For 7 point defects in crystals that contain tellurium, we calculated the distance to the site's neighbours and change in volume per atom with rev-vdW-DF2 in VASP, and the results are gathered in the table below.

```
crystal     crystal structure                      defect  mean distance to neighbours (Å)  change in volume (%)
MoTe2                     R3m                    14.3% Fe                             2.61                -0.370
Pt2TeSe3                 P3m1                     16.7% I                             2.80                 4.610
Ge2BiSbTe5               P3m1                      20% As                             2.84                -5.742
Mo4Te3Se4S               P3m1  In-doped, cell of 36 atoms                             2.86                 1.834
MoTeS                    P3m1                    8.33% Bi                             2.87                 1.837
W3MoTe2Se6               P3m1  Sb-doped, cell of 36 atoms                             2.89                 2.202
VMo3Te6S2                Pmm2                    16.7% Bi                             2.90                 0.679
```

For this set of crystals, the change in volume per atom and the distance to the site's neighbours vary without any clear link between them. The mean change in volume per atom is 2.882 % among the 3 crystals that contain selenium and -0.899 % among the rest. Pt2TeSe3 with 16.7% I has the largest change in volume per atom of the table, 4.610 %. At the other end is Ge2BiSbTe5 with 20% As, with -5.742 %.